### Screening films with (100) faces that contain tin by density of states near the Fermi level, surface energy and work function

The table below lists the density of states near the Fermi level, surface energy and work function of 8 films with (100) faces that contain tin, calculated with PBE in GPAW 26.7.0.

\begin{tabular}{lrrrrr}
\hline
crystal & crystal structure & film & DOS within 0.2 eV of the Fermi level (states/eV per atom) & surface energy (J/m²) & work function (eV) \\
\hline
GaSn(100) & I-4m2 & 11.1 Å & 0.52 & 0.295 & 4.1 \\
Cu2AgSn(100) & P2\_1/m & 10.0 Å & 0.36 & 0.683 & 4.3 \\
CuAg2Sn(100) & Pmn2\_1 & 4.7 Å & 0.54 & 0.637 & 4.4 \\
Cu2AuSn(100) & Ama2 & 8.9 Å & 0.30 & 0.732 & 4.5 \\
Au9HgSn2(100) & C2 & 13.2 Å & 0.30 & 0.446 & 4.6 \\
Ni2CuSn(100) & Ama2 & 6.5 Å & 0.71 & 1.157 & 4.6 \\
Ni3Sn(100) & Pmmn & 4.3 Å & 1.57 & 1.339 & 4.6 \\
Si2GeSnC2(100) & I-4m2 & 5.3 Å & 0.49 & 1.293 & 4.9 \\
\hline
\end{tabular}

Of all the crystals in the table, Ni3Sn(100) has the highest surface energy (1.339 J/m²) and GaSn(100) has the lowest surface energy (0.295 J/m²). In this set, a larger work function generally comes with a higher surface energy, although the relation is not strict. Au9HgSn2(100) goes against the trend when set beside Cu2AgSn(100). Its work function is larger, 4.6 eV against 4.3 eV, while its surface energy is lower, 0.446 J/m² against 0.683 J/m².